## Calculated volume per atom, density and Young's modulus of crystals of space group Pm

The volume per atom, density and Young's modulus of 17 crystals of space group Pm were calculated with PET-MAD-S 1.6+D3(BJ) in UPET and are listed below. No calculation is needed for the mean atomic mass, which follows from the formula.

<table>
<tr><th>crystal</th><th>volume per atom (Å³)</th><th>density (g/cm³)</th><th>mean atomic mass (u)</th><th>Young's modulus (GPa)</th></tr>
<tr><td>Cd3HgSeS3</td><td>25.99</td><td>5.69</td><td>89.1</td><td>39</td></tr>
<tr><td>La2BrCl5</td><td>27.02</td><td>4.11</td><td>66.9</td><td>46</td></tr>
<tr><td>Si3GeSn2N8</td><td>12.35</td><td>4.86</td><td>36.2</td><td>192</td></tr>
<tr><td>Sb8Se5S7</td><td>25.98</td><td>5.09</td><td>79.7</td><td>34</td></tr>
<tr><td>Bi4Sb4Te5Se6S</td><td>30.13</td><td>6.80</td><td>123.3</td><td>47</td></tr>
<tr><td>Sb8Te3Se2S7</td><td>27.66</td><td>5.22</td><td>87.0</td><td>27</td></tr>
<tr><td>Mo4TeSe2S5</td><td>19.47</td><td>5.90</td><td>69.1</td><td>79</td></tr>
<tr><td>In4AsP3</td><td>25.99</td><td>5.01</td><td>78.4</td><td>75</td></tr>
<tr><td>Ga2In2SbAsP2</td><td>25.20</td><td>5.17</td><td>78.5</td><td>84</td></tr>
<tr><td>Al4AsP3</td><td>20.85</td><td>2.75</td><td>34.5</td><td>117</td></tr>
<tr><td>ScAlB2N4</td><td>8.48</td><td>3.66</td><td>18.7</td><td>275</td></tr>
<tr><td>Si8GeSnC10</td><td>10.96</td><td>4.06</td><td>26.8</td><td>382</td></tr>
<tr><td>MgZn2CdTe4</td><td>30.71</td><td>5.26</td><td>97.2</td><td>46</td></tr>
<tr><td>Bi2Sb2Se3S3</td><td>26.41</td><td>6.25</td><td>99.5</td><td>53</td></tr>
<tr><td>In4Te2SeS</td><td>31.18</td><td>5.49</td><td>103.2</td><td>39</td></tr>
<tr><td>Y2AlGa3In2N8</td><td>13.78</td><td>5.69</td><td>47.2</td><td>147</td></tr>
<tr><td>Ga4AsP3</td><td>20.54</td><td>4.51</td><td>55.8</td><td>120</td></tr>
</table>

Crystals with a larger volume per atom mostly have a lower Young's modulus. This does not hold for Bi4Sb4Te5Se6S and Sb8Se5S7. The volume per atom of Bi4Sb4Te5Se6S, 30.13 Å³, exceeds the 25.98 Å³ of Sb8Se5S7, but the Young's modulus of Bi4Sb4Te5Se6S is higher: 47 GPa against 34 GPa. Another exception follows from the values. Volume per atom: In4Te2SeS 31.18 Å³, Sb8Te3Se2S7 27.66 Å³. Young's modulus: In4Te2SeS 39 GPa, Sb8Te3Se2S7 27 GPa. Thus In4Te2SeS has the larger volume per atom of the two, while its Young's modulus is higher. Of the crystals, 3 contain nitrogen. Their mean Young's modulus is 205 GPa, against 85 GPa for the others. In the series Al4AsP3 117 GPa, Ga4AsP3 120 GPa, In4AsP3 75 GPa, one element moves down its group, but the Young's modulus neither rises nor falls throughout. These calculations do not show whether all of these crystals can be made. Some of them exist only on paper.